**Table of maximum atomic spin moment and change in volume per atom for point defects in crystals that contain cobalt**

For each of 10 point defects in crystals that contain cobalt the table gives maximum atomic spin moment and change in volume per atom from LDA calculations run in the unnamed plane-wave code.

```
crystal,crystal structure,defect,max. spin moment of an atom (μB),change in volume (%)
CoNiCu2,P4mm,"Ir-doped, −3.6% biaxial strain in the (001) plane, cell of 36 atoms",1.56,0.8
Co2Ni2Pd,I4mm,"Ag-doped, cell of 25 atoms",1.71,2.2
GdCo3B2,P6/mmm,8.33% C,6.87,-0.4
Co2B,I4/mcm,"Al-doped, cell of 24 atoms",0.85,4.5
MnGaCo2,Heusler,"Pb-doped, cell of 32 atoms",2.69,2.7
Co3Pd,Pmm2,16.7% Cu,1.70,1.0
CoO,R-3m,"Cu-doped, cell of 28 atoms",2.16,0.9
KCoO2,P4/nmm,"Pb-doped, cell of 32 atoms",2.23,5.6
Fe3CoB2,Fmm2,"16.7% Mn, +1.6% biaxial strain in the (010) plane",1.62,0.4
FeCo2Pt,C2/m,8.33% Ni,2.41,0.0
```

A plot of change in volume per atom against maximum atomic spin moment for these crystals would show scatter rather than a trend. Of all entries, Pb-doped KCoO2 reaches the largest change in volume per atom, 5.6 %, while GdCo3B2 with 8.33% C has the smallest change in volume per atom, −0.4 %.